# Density of states near the Fermi level and Fermi velocity of crystals of the WC type that contain palladium

This table holds calculated values of the density of states near the Fermi level and Fermi velocity for 6 crystals of the WC type that contain palladium. The calculations were done in SIESTA 5.4.2 at the PBEsol level.

| crystal | DOS within 0.2 eV of the Fermi level (states/eV per atom) | mean Fermi velocity (×10⁵ m/s) |
|---|---|---|
| LiPd | 0.3 | 7.64 |
| CoPd | 1.0 | 3.34 |
| NiPd | 1.9 | 2.18 |
| CdPd | 0.4 | 7.92 |
| InPd | 0.4 | 7.66 |
| FePd | 0.9 | 3.42 |

The highest density of states near the Fermi level in the table belongs to NiPd (1.9 states/eV per atom). The lowest density of states near the Fermi level belongs to LiPd (0.3 states/eV per atom). Crystals with a higher density of states near the Fermi level mostly have a lower Fermi velocity, although this is a tendency rather than a strict rule. Compare CdPd with LiPd. Although the density of states near the Fermi level of CdPd (0.4 states/eV per atom) is higher than that of LiPd (0.3 states/eV per atom), the Fermi velocity of CdPd (7.92 ×10⁵ m/s) is higher than that of LiPd (7.64 ×10⁵ m/s).